**Distance to the site's neighbours, maximum atomic spin moment and change in volume per atom of titanium-doped crystals**

Below are the distance to the site's neighbours, maximum atomic spin moment and change in volume per atom of 13 titanium-doped crystals. All values were calculated with r2SCAN+D3(BJ) using the unnamed code.

| crystal | crystal structure | defect | mean distance to neighbours (Å) | max. spin moment of an atom (μB) | change in volume (%) |
|---|---|---|---|---|---|
| InBi3Se6 | Cm | Ti-doped, cell of 30 atoms | 2.679 | 0.90 | -2.12 |
| Bi3SbTe3Se3 | Cm | Ti-doped, cell of 30 atoms | 2.784 | 0.84 | -1.80 |
| In2Si2O7 | C2/m | Ti-doped, cell of 44 atoms | 2.076 | 0.76 | -1.10 |
| InHgAsSe | R3m | Ti-doped, cell of 28 atoms | 2.494 | 0.75 | -1.01 |
| Ba2LaTaO6 | R-3 | Ti-doped, cell of 40 atoms | 1.974 | 0.14 | -0.94 |
| Y2O3 | P-3m1 | Ti-doped, cell of 45 atoms | 2.358 | 0.75 | -0.78 |
| Mg3Nb6O11 | P-3m1 | Ti-doped, cell of 40 atoms | 2.072 | 0.22 | -0.77 |
| Sb2TeSe2 | R3m | Ti-doped, cell of 35 atoms | 2.758 | 0.89 | -0.52 |
| K3TaO8 | I-42m | Ti-doped, cell of 48 atoms | 1.991 | 0.11 | -0.45 |
| Al2PBrCl2 | P2/m | Ti-doped, cell of 24 atoms | 2.432 | 0.75 | -0.21 |
| Al6SbAs5 | P3m1 | Ti-doped, cell of 48 atoms | 2.509 | 0.78 | 0.45 |
| ZnS | P6_3mc | Ti-doped, cell of 48 atoms | 2.425 | 1.48 | 0.80 |
| ZnTe | zinc blende | Ti-doped, cell of 32 atoms | 2.744 | 1.62 | 1.15 |

- On the whole, the distance to the site's neighbours follows the maximum atomic spin moment upward, although some crystals may not fit the trend.
- A case that breaks the pattern is Ti-doped ZnS next to Ti-doped Bi3SbTe3Se3. Its maximum atomic spin moment is larger, 1.48 μB compared with 0.84 μB, and still its distance to the site's neighbours is smaller, 2.425 Å compared with 2.784 Å.
- The same happens with Ti-doped In2Si2O7 and Ti-doped InHgAsSe. At 0.76 μB, Ti-doped In2Si2O7 has the larger maximum atomic spin moment (0.75 μB for Ti-doped InHgAsSe), and still its distance to the site's neighbours of 2.076 Å is smaller than the 2.494 Å found for Ti-doped InHgAsSe.
- With a maximum atomic spin moment of 0.76 μB for Ti-doped In2Si2O7 and 0.75 μB for Ti-doped InHgAsSe, the two are close, yet the distance to the site's neighbours is 2.076 Å for Ti-doped In2Si2O7 and 2.494 Å for Ti-doped InHgAsSe.